## Calculated maximum atomic spin moment and gap between filled and empty levels of point defects in crystals that contain germanium

Listed here are 7 point defects in crystals that contain germanium together with their maximum atomic spin moment and gap between filled and empty levels. The calculations used HSE06@PBE as implemented in GPAW. The crystal structures were relaxed beforehand with LDA.

| crystal | crystal structure | defect | max. spin moment of an atom (μB) | gap between filled and empty levels (eV) |
|---|---|---|---|---|
| SiGeN2O | Cc | N interstitial, cell of 31 atoms | 0.3 | 3.4 |
| Tl4GeSnF12 | P-3m1 | F vacancy (next to 1 Sn), cell of 35 atoms | 0.3 | 1.4 |
| GeO2 | P3_221 | Ge vacancy, cell of 26 atoms | 0.6 | 2.3 |
| ZrGeO4 | F222 | As-doped, +1.5% biaxial strain in the (110) plane, cell of 30 atoms | 0.3 | 1.8 |
| Si5GeN8 | Pm | C-doped, cell of 42 atoms | 0.2 | 2.3 |
| MgGeN2 | Pna2_1 | 6.25% C | 0.2 | 1.9 |
| Ge3N4 | P31c | C-doped, cell of 28 atoms | 0.3 | 2.5 |

No clear trend links maximum atomic spin moment to gap between filled and empty levels in this set. A mean gap between filled and empty levels of 2.5 eV holds for the 4 crystals that contain nitrogen, against 1.8 eV for the rest. Gap between filled and empty levels ranges from 1.4 eV for the F vacancy in Tl4GeSnF12 up to 3.4 eV for the N interstitial in SiGeN2O.